**Results for crystals that contain oxygen: maximum zone-centre phonon frequency without LO shift and band gap**

This table gives calculated values of the maximum zone-centre phonon frequency without LO shift and band gap for 15 crystals that contain oxygen. The calculations used r2SCAN and were carried out in the unnamed code. The mean atomic mass given in the table is not a result of the calculations. It follows directly from the chemical formula.

```
crystal     structure  mean atomic mass (u)  max. phonon at Γ, no LO shift (cm⁻¹)  band gap (eV)
WPbO4        I4_1/amd                 75.84                                 954.4           4.02
CoPtO2           R-3m                 71.50                                 731.5           0.00
PdO          P4_2/mmc                 61.21                                 606.4           0.00
HfSnO4           Pmma                 60.20                                 964.6           3.55
LaYTa2O8           C2                 59.81                                 812.6           4.62
KLiTa2O6          R32                 50.39                                 943.0           3.03
ZnTe2O5          Pbcn                 50.07                                 797.0           2.72
ZnSnO3           P2/c                 46.42                                 685.4           0.00
LiLaZrTiO6       P2/m                 38.09                                 797.1           2.41
Ti2O3            R-3c                 28.75                                 550.5           0.00
Si3SnO8          Cmmm                 27.58                                 923.3           4.35
Si3SnO8          Immm                 27.58                                 943.9           4.56
MgZnSi4O10       Amm2                 22.63                                 920.5           4.68
SiO2           P2_1/c                 20.03                                1249.4           6.44
CaCO3            R-3c                 20.02                                1443.4           5.80
```

Among the crystals in the table, 4 contain silicon. Their mean band gap is 5.01 eV, compared with 2.38 eV for the remainder. In general, the band gap tends to be larger where the maximum zone-centre phonon frequency without LO shift is higher.

HfSnO4 and MgZnSi4O10 do not follow the tendency. The maximum zone-centre phonon frequency without LO shift is 964.6 cm⁻¹ for HfSnO4 and 920.5 cm⁻¹ for MgZnSi4O10, so higher for HfSnO4, while the band gap of HfSnO4 (3.55 eV) is smaller than that of MgZnSi4O10 (4.68 eV). Another exception concerns WPbO4, whose maximum zone-centre phonon frequency without LO shift of 954.4 cm⁻¹ is higher than the 812.6 cm⁻¹ of LaYTa2O8, while its band gap of 4.02 eV is nonetheless smaller than the 4.62 eV of LaYTa2O8.